Crystals of three elements: Fermi velocity and maximum atomic spin moment

For 6 crystals of three elements, the table gives the Fermi velocity and maximum atomic spin moment. These are calculated values, obtained with r2SCAN in GPAW 26.7.0.

| crystal | structure | mean Fermi velocity (×10⁵ m/s) | max. spin moment of an atom (μB) |
|---|---|---|---|
| CrCo2Ge | Heusler | 2.87 | 2.168 |
| MnGaPt2 | Heusler | 7.63 | 3.939 |
| CoNiSi | half-Heusler | 2.68 | 1.730 |
| CeCuBi | half-Heusler | 0.98 | 0.812 |
| MnCo2Sn | Heusler | 4.86 | 3.336 |
| AlCoAg | half-Heusler | 3.85 | 1.925 |

Crystals with a larger maximum atomic spin moment mostly have a higher Fermi velocity as well. CrCo2Ge and AlCoAg go against the tendency. Although the maximum atomic spin moment of CrCo2Ge is larger (2.168 μB versus 1.925 μB), its Fermi velocity is lower than that of AlCoAg (2.87 ×10⁵ m/s versus 3.85 ×10⁵ m/s). The 3 crystals that have the half-Heusler structure have a mean maximum atomic spin moment of 1.489 μB, the others one of 3.148 μB.